# Density of states near the Fermi level, distance to the site's neighbours and maximum atomic spin moment of point defects in crystals that contain cobalt

For 16 point defects in crystals that contain cobalt, density of states near the Fermi level, distance to the site's neighbours and maximum atomic spin moment were calculated with PBEsol in the unnamed code, and the table gives the results.

| crystal | crystal structure | defect | DOS within 0.4 eV of the Fermi level (states/eV per atom) | mean distance to neighbours (Å) | max. spin moment of an atom (μB) |
|---|---|---|---|---|---|
| Fe3Co5Pd2 | P3m1 | 11.1% Al | 1.2 | 2.57 | 2.640 |
| FeCo5 | P-6m2 | 5% Ni | 1.2 | 2.45 | 2.170 |
| Co2CuAg | P-6m2 | 6.25% Au | 1.0 | 2.60 | 1.758 |
| LiCo2 | P6_3/mmc | 4.17% Ni | 1.0 | 2.36 | 1.660 |
| Co5Cu | Pmn2_1 | 5% Fe | 1.0 | 2.47 | 2.483 |
| Co | hcp | 4.17% Zn | 1.0 | 2.48 | 1.635 |
| Ti5In2CoN2 | I4/mmm | 5% Zr | 1.0 | 2.19 | 0.520 |
| Co3Ni4Cu3 | P3m1 | 8.33% Pd | 1.0 | 2.51 | 1.738 |
| Fe7Co4Ni3 | P4/mmm | 14.3% Cu | 0.9 | 2.59 | 2.760 |
| FeCoB | Fmmm | Mn-doped, cell of 36 atoms | 0.9 | 2.44 | 1.788 |
| Cd2Co3Ni3N2 | Pmmm | 12.5% O | 0.9 | 1.95 | 0.984 |
| Co2Cu4Pt | R3m | 25% Ag, −3.6% biaxial strain in the (0001) plane | 0.7 | 2.62 | 1.699 |
| GaFeCo2 | Heusler | Ni-doped, cell of 32 atoms | 0.6 | 2.46 | 2.786 |
| TaAlCo2 | Heusler | Cd-doped, cell of 32 atoms | 0.5 | 2.63 | 0.951 |
| CoCuSn4 | P4/mmm | Mn-doped, cell of 24 atoms | 0.5 | 2.71 | 2.558 |
| CoPdO2 | R-3m | 25% Fe | 0.4 | 1.89 | 2.955 |

Mn-doped CoCuSn4 has the largest distance to the site's neighbours in the table, 2.71 Å. The smallest belongs to CoPdO2 with 25% Fe, with 1.89 Å. The table shows no clear tendency connecting density of states near the Fermi level with distance to the site's neighbours. The 5 crystals that contain copper have a mean distance to the site's neighbours of 2.58 Å, the others one of 2.36 Å.